Here are the calculated static permittivity and effective hole mass of 12 crystals that contain oxygen. Method: PBEsol, run in the unnamed code.

\begin{tabular}{lrr}
\hline
crystal & static relative permittivity & hole mass (mₑ) \\
\hline
TiSi2O6 (C2) & 5.6 & 2.7 \\
MgZn4S4O (Imm2) & 9.1 & 0.6 \\
SrPtTeO6 (P312) & 9.3 & 2.7 \\
MgGaInO4 (Imma) & 10.6 & 1.3 \\
Sc2SiSnO7 (Cm) & 11.7 & 2.1 \\
HfGeO4 (I4\_1/amd) & 13.9 & 2.4 \\
Y2O3 (P-3m1) & 19.5 & 0.9 \\
LiTaO3 (R-3) & 20.0 & 1.7 \\
Sr4CaO5 (I4/m) & 22.8 & 0.8 \\
BaSrO4 (Cmmm) & 23.3 & 2.5 \\
Ta3VO10 (P1) & 50.8 & 3.9 \\
Lu2Zr2O7 (Fd-3m) & 72.7 & 1.2 \\
\hline
\end{tabular}

Of all crystals here, Lu2Zr2O7 has the highest static permittivity (72.7) and TiSi2O6 the lowest static permittivity (5.6). Sorted by static permittivity, the crystals show no clear pattern in effective hole mass.